Maximum zone-centre phonon frequency without LO shift, bulk modulus and mean nearest-neighbour distance for a set of crystals that contain iron

Here are 11 crystals that contain iron with their maximum zone-centre phonon frequency without LO shift, bulk modulus and mean nearest-neighbour distance, all calculated with SevenNet-l3i5 in SevenNet.

```
crystal       structure  max. phonon at Γ, no LO shift (cm⁻¹)  bulk modulus (GPa)  mean nearest-neighbour distance (Å)
FeCo3Si4             R3                                423.03               204.7                                2.313
MnFeGe2            P2_1                                275.02               153.7                                2.401
FeCo2Ni          P4/mmm                                347.61               461.9                                2.403
V6FeAu             Pm-3                                242.07               175.7                                2.409
Cr3Fe3Ge2          Amm2                                294.58               184.7                                2.452
FeCoNi             Imm2                                251.87               219.3                                2.462
FeCo6Pt          P4/mmm                                260.38               208.5                                2.472
VFeSb      half-Heusler                                247.52               207.5                                2.506
FeCoNiPt           Pmmm                                256.37               202.5                                2.552
MnFeNiPt           Pmmm                                229.74               156.6                                2.599
FeCoSn2            P2_1                                226.97               144.4                                2.638
```

I see a tendency for the mean nearest-neighbour distance to be smaller in crystals whose maximum zone-centre phonon frequency without LO shift is higher. Compare FeCo6Pt with V6FeAu. The maximum zone-centre phonon frequency without LO shift is 260.38 cm⁻¹ for FeCo6Pt and 242.07 cm⁻¹ for V6FeAu. The mean nearest-neighbour distance is 2.472 Å and 2.409 Å. So FeCo6Pt has the higher maximum zone-centre phonon frequency without LO shift and yet the larger mean nearest-neighbour distance. The maximum zone-centre phonon frequency without LO shift ranges from 226.97 cm⁻¹ for FeCoSn2 up to 423.03 cm⁻¹ for FeCo3Si4.